# Computed values of maximum shift of a host atom, outward shift of the neighbours and defect formation energy for point defects in crystals that contain tin

In the table that follows, 9 point defects in crystals that contain tin are listed together with their maximum shift of a host atom, outward shift of the neighbours and defect formation energy, as calculated with PBEsol in the unnamed code.

<table>
<tr><th>crystal</th><th>crystal structure</th><th>defect</th><th>max. shift of a host atom (Å)</th><th>mean outward shift of neighbours (Å)</th><th>defect formation energy (eV)</th></tr>
<tr><td>SiGe2Sn</td><td>P3m1</td><td>Ge-on-Si antisite (next to 1 Ge and 3 Si), cell of 32 atoms</td><td>0.044</td><td>0.043</td><td>-0.10</td></tr>
<tr><td>NiCuAgSn</td><td>P2_1/m</td><td>Cu vacancy, cell of 31 atoms</td><td>0.185</td><td>-0.040</td><td>0.09</td></tr>
<tr><td>Si3Ge3SnC</td><td>Pmm2</td><td>Ge vacancy (next to 2 Si and 2 Sn), cell of 31 atoms</td><td>1.620</td><td>-0.432</td><td>0.36</td></tr>
<tr><td>CdSn3Se4</td><td>R-3m</td><td>Se-on-Sn antisite (site 2 of 2), cell of 32 atoms</td><td>0.303</td><td>-0.015</td><td>1.72</td></tr>
<tr><td>CuPd2Sn</td><td>P4/mmm</td><td>Sn vacancy, cell of 31 atoms</td><td>0.092</td><td>-0.052</td><td>2.00</td></tr>
<tr><td>SnPb4TeSe4</td><td>Cm</td><td>Pb-on-Se antisite (site 2 of 4), cell of 30 atoms</td><td>0.077</td><td>0.060</td><td>2.72</td></tr>
<tr><td>Sn4TeS7</td><td>–</td><td>Sn vacancy (next to 6 S), sheet, cell of 35 atoms</td><td>0.867</td><td>-0.275</td><td>3.76</td></tr>
<tr><td>Ba2ZrSnO6</td><td>P4/mmm</td><td>O vacancy (next to 2 Zr), cell of 29 atoms</td><td>0.063</td><td>0.000</td><td>6.68</td></tr>
<tr><td>Ba3Sn2PbO9</td><td>P-3m1</td><td>Ba vacancy (site 2 of 2), cell of 29 atoms</td><td>0.156</td><td>0.074</td><td>9.35</td></tr>
</table>

At one end of the range lies the Ge vacancy in Si3Ge3SnC, with a maximum shift of a host atom of 1.620 Å, and at the other end lies the Ge-on-Si antisite in SiGe2Sn, with a maximum shift of a host atom of 0.044 Å. As a rule, though not without exceptions, the crystals with the larger outward shifts of the neighbours are those with the smaller maximum shifts of a host atom. The tendency does not hold for the Ba vacancy in Ba3Sn2PbO9 and the O vacancy in Ba2ZrSnO6. Here the Ba vacancy in Ba3Sn2PbO9 has the larger outward shift of the neighbours (0.074 Å, against 0.000 Å for the O vacancy in Ba2ZrSnO6), but its maximum shift of a host atom, 0.156 Å, is larger than the 0.063 Å found for the O vacancy in Ba2ZrSnO6. All defects are taken to be neutral. Their energies are given for atoms exchanged with the pure elements.